Density and volume per atom in crystals of space group P2_1/c

Here we look at 11 crystals of space group P2_1/c. The table shows their density and volume per atom. We calculated these values with PET-OMat-S, using UPET 0.3.1. The average atomic mass is given for reference. It follows from the formula of each crystal.

```
crystal  density (g/cm³)  volume per atom (Å³)  mean atomic mass (u)
Zn3P2O8             3.82                 12.91                  29.7
FeSbTe              8.24                 20.51                 101.7
SbNO                6.86                 12.25                  50.6
TlBS3               4.46                 23.18                  62.3
LaTaO4              7.62                 13.95                  64.0
K3GaTe3             3.33                 40.59                  81.4
K3GaS3              2.31                 29.12                  40.5
TaMoO4              8.31                 11.36                  56.8
SrVN2               4.52                 15.30                  41.6
CuP2                4.31                 16.13                  41.8
K3GaSe3             3.05                 32.93                  60.6
```

The volume per atom is largest for K3GaTe3. Its value is 40.59 Å³. The volume per atom is smallest for TaMoO4. Its value is 11.36 Å³. The density and the volume per atom tend to move in opposite directions. Where the density is higher, the volume per atom is usually smaller. A few crystals may not follow this. Here is one exception. The density of FeSbTe is 8.24 g/cm³, and that of Zn3P2O8 is 3.82 g/cm³. So FeSbTe has the higher density. But the volume per atom of FeSbTe is larger: 20.51 Å³, compared with 12.91 Å³ for Zn3P2O8. Compare FeSbTe with Zn3P2O8. The crystal FeSbTe has more room per atom. Yet FeSbTe is denser. This is because its atoms are heavier on average, at 101.7 u compared with 29.7 u. Since density is mean atomic mass divided by volume per atom, this fully explains the result. The table contains 3 crystals that contain gallium. For these, the mean volume per atom comes to 34.21 Å³. For all others it comes to 15.70 Å³. Here one element moves down its group: K3GaS3 29.12 Å³, K3GaSe3 32.93 Å³, K3GaTe3 40.59 Å³. The volume per atom becomes larger with every step.